The following table gathers 9 crystals that contain indium, together with their band gaps as calculated at the SCAN level in VASP 6.6.1. The crystal structures used here had been relaxed beforehand with PBEsol. Only the mean atomic mass stands apart here, as it is obtained from the formula and not from the calculations.

```
crystal     structure  mean atomic mass (u)  band gap (eV)
In2BiSb           R3m                   140          0.000
InAg5SnSb        Pmm2                   112          0.000
GaIn3SbAs3       Pmm2                    95          0.000
In3As2P          P3m1                    88          0.224
In4Br3N3           Cm                    74          0.203
In4Br2N3Cl         Cm                    70          0.239
Ba3In2O6       I4/mmm                    67          1.299
InAlN2             Cm                    42          1.597
NaInO2           R-3m                    42          2.565
```

Grouping the crystals gives the following means for the band gap: 0.000 eV for the 3 that contain antimony, and 1.021 eV for the remainder. As a rule, though not without exceptions, the crystals whose band gap is larger are those whose mean atomic mass is lower. Contrary to this tendency, In3As2P has a larger band gap than In4Br3N3 (0.224 eV against 0.203 eV), while its mean atomic mass is higher (88 u against 74 u).